The table lists the density of states near the Fermi level, mean nearest-neighbour distance and lattice parameter c of 8 crystals of space group P2/m that contain rhenium, calculated with PBE in CP2K 2026.2.

| crystal | DOS within 0.2 eV of the Fermi level (states/eV per atom) | mean nearest-neighbour distance (Å) | c (Å) |
|---|---|---|---|
| ReMoC2S2 | 0.39 | 2.15 | 5.74 |
| ReMoSe2C2 | 0.42 | 2.19 | 5.96 |
| ReMoTe2C2 | 0.49 | 2.27 | 6.28 |
| TaVRe2 | 0.57 | 2.67 | 5.17 |
| TiTaRe2 | 0.51 | 2.69 | 5.24 |
| TaRe2Mo | 0.77 | 2.71 | 5.22 |
| TiNb2Re | 1.06 | 2.73 | 5.28 |
| TaNbRe2 | 0.54 | 2.75 | 5.29 |

- Density of states near the Fermi level and lattice parameter c mostly move in opposite directions in this set.
- The trend does not hold for ReMoTe2C2 compared with ReMoC2S2. With a density of states near the Fermi level of 0.49 states/eV per atom against 0.39 states/eV per atom, ReMoTe2C2 still has the larger lattice parameter c, 6.28 Å against 5.74 Å.
- The 3 crystals that contain carbon have a mean lattice parameter c of 5.99 Å. For the others, the mean is 5.24 Å.
- ReMoTe2C2 has the largest lattice parameter c in the table (6.28 Å), and TaVRe2 has the smallest lattice parameter c (5.17 Å).